## Table of density, volume per atom and formation energy for crystals of two elements

The following 7 crystals of two elements are shown with density, volume per atom and formation energy. The calculations used SevenNet-0 and were run in SevenNet 0.13.0. Unlike the other values, the mean atomic mass follows directly from the formula.

```
crystal  structure  density (g/cm³)  volume per atom (Å³)  mean atomic mass (u)  formation energy (eV/atom)
Y2O3          Pnma              5.7                13.130                  45.2                     -3.4690
SiO2        P6_322              2.0                16.268                  20.0                     -2.8425
CrN       P6_3/mmc              6.7                 8.126                  33.0                     -0.5577
CrB4          Immm              4.2                 7.443                  19.0                     -0.3669
W2C           Pbcn             16.6                12.655                 126.6                     -0.1926
Nb7Co6        R-3m              8.8                14.520                  77.2                     -0.1634
Ti2W3       I4/mmm             13.4                16.044                 129.5                     -0.1154
```

Crystals with a higher formation energy mostly have a higher density too. This does not hold for SiO2 and Y2O3. SiO2 has the higher formation energy of the two, -2.8425 eV/atom against -3.4690 eV/atom. Its density of 2.0 g/cm³ is lower than the 5.7 g/cm³ of Y2O3.